The table below lists the calculated density of states near the Fermi level and volume per atom of 9 crystals that contain titanium, obtained with r2SCAN+D3(BJ)-ATM in the unnamed plane-wave code.

```
crystal,structure,DOS within 0.2 eV of the Fermi level (states/eV per atom),volume per atom (Å³)
HfTi3Ge2,I4mm,0.89,16.747
Ti2Ta2NbSi5,R3m,0.51,16.539
Ti3NbGe2,I4mm,0.73,16.063
Ti3TaGe2,I4mm,0.69,15.958
MgTiPt2,P4/mmm,0.37,15.320
ZrTi2VSi4,Pmmm,0.53,14.686
HfTiN2,Pmmn,0.32,10.521
Ti4O5,I4/m,0.41,9.940
Ti3NbN4,P4/mmm,0.41,9.770
```

The highest density of states near the Fermi level in the table belongs to HfTi3Ge2 (0.89 states/eV per atom), and the lowest to HfTiN2 (0.32 states/eV per atom). The volume per atom and the density of states near the Fermi level tend to rise together, with a larger volume per atom generally accompanied by a higher density of states near the Fermi level. Not every crystal follows this pattern. Compare Ti2Ta2NbSi5 and Ti3TaGe2, whose volume per atom values are 16.539 Å³ and 15.958 Å³, respectively. Although the volume per atom of Ti2Ta2NbSi5 is larger, its density of states near the Fermi level (0.51 states/eV per atom) is lower than that of Ti3TaGe2 (0.69 states/eV per atom).